Below are calculated values for 14 crystals that contain tellurium. The table gives the longitudinal speed of sound and Debye temperature, computed with PBEsol in VASP.

```
crystal,structure,longitudinal speed of sound (km/s),elastic Debye temperature (K)
KLiHgTe2,I-4m2,2.433,131
In4Te3S3,P1,2.765,168
Hg3Te2Se,I-4m2,2.821,138
ZnHg2Te3,I-4m2,3.017,158
CdTe2,Pa-3,3.129,161
MnTe,I-4m2,3.197,145
CdTe,wurtzite,3.219,159
Li2AlGaTe4,I-4,3.247,181
Zn2HgTe2S,P3m1,3.454,190
Cd4TeS3,P3m1,3.783,190
PdPt3Te3Se5,R3,4.002,222
Ca4Te3Se,Pm-3m,4.264,266
CuBTe2,I-42d,4.641,315
Zn4TeS3,P3m1,4.782,302
```

As a tendency, the Debye temperature is higher in crystals whose longitudinal speed of sound is higher. MnTe and In4Te3S3 break the tendency. With 3.197 km/s, MnTe has a higher longitudinal speed of sound than In4Te3S3, which has 2.765 km/s. Yet the Debye temperature of MnTe, 145 K, is lower than that of In4Te3S3, 168 K.

The longitudinal speed of sound ranges from 2.433 km/s for KLiHgTe2 to 4.782 km/s for Zn4TeS3. Of the crystals in the table, 4 contain mercury. They average 2.931 km/s in longitudinal speed of sound. The remaining crystals average 3.703 km/s.